**Computed band gaps for crystals of three elements**

Using rSCAN in GPAW 26.7.0, we calculated the band gaps of 12 crystals of three elements, and the results are listed below. The geometries come from an earlier relaxation with PBEsol. Mean atomic mass needs no calculation of the crystal. It is fixed by the formula.

| crystal | structure | mean atomic mass (u) | band gap (eV) |
|---|---|---|---|
| Zn3Te2Se | P-3m1 | 88 | 0.000 |
| Ta2NbGe6 | C222 | 99 | 0.000 |
| CoIrSi2 | Pmn2_1 | 77 | 0.000 |
| WMoSi4 | P2_1/m | 65 | 0.000 |
| KSnAs | P6_3mc | 78 | 0.772 |
| Sn4SeS7 | R3m | 65 | 1.214 |
| Ga2AsP | Cm | 61 | 1.354 |
| TiSiO4 | Cmmm | 23 | 1.524 |
| ZnAl2Se4 | spinel | 62 | 2.089 |
| Si5PbN8 | F-43m | 33 | 2.738 |
| Ga3AlN4 | P-43m | 37 | 2.966 |
| AlGaO3 | R3c | 29 | 4.653 |

A larger band gap mostly comes with a lower mean atomic mass in this table, though not in every case. Counterexample: Ga3AlN4, band gap 2.966 eV, mean atomic mass 37 u, against TiSiO4, band gap 1.524 eV, mean atomic mass 23 u. The band gap is larger for Ga3AlN4, the mean atomic mass higher. Of the crystals listed, 3 contain aluminium. Their mean band gap is 3.236 eV, while the others have a mean of 0.845 eV.